For 10 crystals that contain oxygen we calculated the density and volume per atom with MACE-MPA-0, using MACE 0.3.16, and collected the results in the table below. The mean atomic mass is included for reference. It follows from the formula and involves no calculation of the crystal.

| crystal | mean atomic mass (u) | density (g/cm³) | volume per atom (Å³) |
|---|---|---|---|
| BaNiO2 (Cmcm) | 57 | 5.7 | 16.643 |
| BaSrHfSnO6 (Pmmm) | 62 | 7.1 | 14.365 |
| LiMnPO4 (Fdd2) | 22 | 3.3 | 11.168 |
| Ca3BiPO8 (R3m) | 38 | 4.3 | 14.352 |
| Ba3SrSc2Nb2O12 (P4mm) | 48 | 5.6 | 14.392 |
| TaAsO4 (Pnna) | 53 | 6.4 | 13.915 |
| Mn3Cr3O8 (R-3m) | 32 | 4.6 | 11.500 |
| SrBeO2 (Cmcm) | 32 | 4.7 | 11.466 |
| SiGe2SnO8 (P-1) | 35 | 5.8 | 9.936 |
| CuCrO2 (R-3m) | 37 | 5.3 | 11.571 |

The highest density here is that of BaSrHfSnO6, 7.1 g/cm³, and the lowest is that of LiMnPO4, 3.3 g/cm³. As a rule, the mean atomic mass is higher where the density is higher. This is a tendency, not a strict law. Compare SrBeO2 with Ca3BiPO8. Although SrBeO2 has the higher density (4.7 g/cm³, against 4.3 g/cm³), its mean atomic mass of 32 u is lower than the 38 u of Ca3BiPO8. Ca3BiPO8 has the heavier atoms, yet it is less dense than SrBeO2. The reason is that its atoms take up more room: 14.352 Å³ per atom against 11.466 Å³. On average, the density is 6.1 g/cm³ for the 3 crystals that contain barium, and 4.9 g/cm³ for the rest.